We calculated the minimum direct gap and effective hole mass of 8 crystals that contain bromine with LDA, using GPAW. The results are collected in the table. We took the crystal structures from an earlier relaxation with r2SCAN+D3(BJ).

```
crystal           minimum direct gap (eV)  hole mass (mₑ)
Be4I5Br3 (P1)                         4.6            3.24
SiBr4 (P2_1/c)                        3.9            2.47
TeBr (C2/m)                           0.7            1.58
InBr3 (C2/m)                          2.3            1.51
SrCaBr4 (P4/nmm)                      3.3            1.33
SrSnBr4 (P4/nmm)                      2.7            0.96
SbSBr (Pnma)                          1.7            0.77
TeBr2 (rutile)                        0.5            0.66
```

There is a tendency for the effective hole mass to be larger when the minimum direct gap is larger. One exception is SrSnBr4. Its minimum direct gap is larger than that of TeBr (2.7 eV against 0.7 eV), and still its effective hole mass, at 0.96 mₑ, is smaller than that of TeBr, at 1.58 mₑ. Of the crystals in the table, Be4I5Br3 has the largest effective hole mass (3.24 mₑ) and TeBr2 the smallest (0.66 mₑ).